A table of substitution energy, distance to the site's neighbours and change in volume per atom for silver-doped crystals

For 9 silver-doped crystals, the substitution energy, distance to the site's neighbours and change in volume per atom were computed with PET-OMAD-S. The program used was UPET 0.3.1. The table summarises the results.

| crystal | crystal structure | defect | substitution energy (eV) | mean distance to neighbours (Å) | change in volume (%) |
|---|---|---|---|---|---|
| Sc | fcc | Ag-doped, cell of 27 atoms | -0.24 | 3.1737 | -1.68 |
| LaMg2 | cubic Laves | Ag-doped, cell of 24 atoms | -0.46 | 2.9717 | -1.80 |
| In2Au | antifluorite | Ag-doped, cell of 24 atoms | 0.47 | 2.8573 | -1.09 |
| Zr2Ir | I4/mcm | Ag-doped, cell of 24 atoms | 2.01 | 2.8412 | 0.21 |
| GaInPt | half-Heusler | Ag-doped, cell of 24 atoms | 1.08 | 2.7006 | -0.66 |
| LiBr | wurtzite | Ag-doped, cell of 36 atoms | 2.58 | 2.6566 | 0.99 |
| LiTlNi2 | P6_3/mmc | Ag-doped, cell of 24 atoms | 0.78 | 2.5505 | 1.50 |
| LiBC | P6_3/mmc | Ag-doped, cell of 54 atoms | 2.92 | 2.4466 | 2.33 |
| Na2CaOF2 | P4/mmm | Ag-doped, cell of 24 atoms | 2.16 | 2.3403 | -0.20 |

- There is a general tendency for the substitution energy to be higher where the change in volume per atom is larger.
- Not every crystal fits this picture. For Ag-doped LiTlNi2 the change in volume per atom is 1.50 %, which is larger than the -0.20 % of Ag-doped Na2CaOF2, but for Ag-doped Na2CaOF2 the substitution energy is 2.16 eV, and that of Ag-doped LiTlNi2, 0.78 eV, is lower.
- Of the crystals in the table, Ag-doped LiBC has the highest substitution energy, 2.92 eV, and Ag-doped LaMg2 has the lowest, -0.46 eV.
- If we separate the 3 crystals that contain lithium from the rest, we find an average substitution energy of 2.09 eV for this group and 0.84 eV for the remaining crystals.

All defects in this section are neutral. Their energies are given for atoms exchanged with the pure elements.